For 12 films that contain titanium, the surface energy and work function were calculated with PBEsol, using the unnamed code, and the results are collected in the following table.

| crystal | crystal structure | film | surface energy (J/m²) | work function (eV) |
|---|---|---|---|---|
| TiWC2(11-20) | R-3m | 6.1 Å | 3.4 | 4.278 |
| TiSi(010) | Pnma | 5.4 Å | 2.2 | 4.154 |
| TiV2C2(11-20) | R-3m | 10.3 Å | 3.6 | 3.588 |
| Hf3TiC4(110) | P4/mmm | 9.1 Å | 1.9 | 4.121 |
| HfTiGe2(010) | P2_1/m | 9.5 Å | 1.7 | 3.767 |
| HfTiB2(100) | Pmn2_1 | 7.8 Å | 3.2 | 3.786 |
| Ti2Pt2SiGe(11-20) | R3m | 6.2 Å | 2.2 | 4.326 |
| Ti2O3(0001) | R-3c | 9.3 Å | 1.8 | 3.185 |
| TiMnRhGe(110) | F-43m | 6.3 Å | 2.1 | 4.516 |
| Ti2InNi2(100) | P4_2/mnm | 13.7 Å | 2.2 | 3.874 |
| Ti2N(101) | I4_1/amd | 11.2 Å | 2.7 | 2.861 |
| TiTaSi4(010) | Amm2 | 5.3 Å | 2.2 | 4.687 |

No clear relation between the work function and the surface energy can be seen in this table. If TiWC2(11-20) is compared with Ti2Pt2SiGe(11-20), the values of work function, 4.278 eV and 4.326 eV, are seen to be close, while those of surface energy, 3.4 J/m² and 2.2 J/m², are not.